### A comparison of Fermi velocity and density of states near the Fermi level across crystals of two elements

The Fermi velocity and density of states near the Fermi level shown below were computed for 13 crystals of two elements using PBE in Elk 10.4.9. All calculations start from crystal structures that were first relaxed with r2SCAN. The mean atomic mass is not a result of the calculations but follows directly from the chemical formula.

```
crystal  structure  mean Fermi velocity (×10⁵ m/s)  DOS within 0.2 eV of the Fermi level (states/eV per atom)  mean atomic mass (u)
NbHg          Pmma                            3.21                                                        0.9                146.75
NbRh          Pmma                            3.98                                                        1.0                 97.91
NbIr          Pmma                            4.19                                                        1.0                142.56
VPt2          Immm                            4.60                                                        0.7                147.03
ReB           Cmcm                            5.95                                                        0.5                 98.51
TaP      rock salt                            7.26                                                        0.7                105.96
Cu3Bi        Fm-3m                            7.83                                                        0.3                 99.90
BaC2        P6/mmm                            7.95                                                        0.3                 53.78
NbN      rock salt                            8.21                                                        0.5                 53.46
InSb        P4/mmm                            9.51                                                        0.5                118.29
NaPb        P4/mmm                           10.38                                                        0.5                115.09
CuBi     rock salt                           11.75                                                        0.5                136.26
MgAu     CsCl type                           13.04                                                        0.3                110.64
```

A higher Fermi velocity generally goes along with a lower density of states near the Fermi level in this set. An example of an exception is provided by NaPb and Cu3Bi. The Fermi velocity is higher for NaPb (10.38 ×10⁵ m/s) than for Cu3Bi (7.83 ×10⁵ m/s), but the density of states near the Fermi level is higher for NaPb, at 0.5 states/eV per atom against 0.3 states/eV per atom. Averaged over the 4 crystals that contain niobium, the Fermi velocity is 4.90 ×10⁵ m/s, while the remaining crystals average 8.70 ×10⁵ m/s. At one end of the range stands MgAu, with a Fermi velocity of 13.04 ×10⁵ m/s, and at the other NbHg, with 3.21 ×10⁵ m/s.